Point defects in crystals that contain oxygen and their maximum atomic spin moment and gap between filled and empty levels

Below are 7 point defects in crystals that contain oxygen. Their maximum atomic spin moment and gap between filled and empty levels were calculated with optB88-vdW. The program was VASP. These calculations start from structures relaxed with HSE06.

```
crystal,crystal structure,defect,max. spin moment of an atom (μB),gap between filled and empty levels (eV)
GeO2,P3_121,"Bi-doped, cell of 27 atoms",0.21,0.152
Al4CO4,Cmc2_1,12.5% Pb,0.27,0.408
SiO2,I-42d,25% Bi,0.27,0.464
KZn2BBr2O3,R32,"As-doped, cell of 36 atoms",0.31,0.562
MgAl2O4,Cmcm,"Zn-doped, cell of 70 atoms",0.34,0.118
MgO2,Pa-3,"Bi-doped, cell of 48 atoms",0.39,1.176
LiH3C3N3ClO3,R3m,"Se-doped, cell of 56 atoms",0.50,0.176
```

The maximum atomic spin moment ranges from 0.21 μB for Bi-doped GeO2 to 0.50 μB for Se-doped LiH3C3N3ClO3. Compare the maximum atomic spin moment with the gap between filled and empty levels. No clear pattern appears.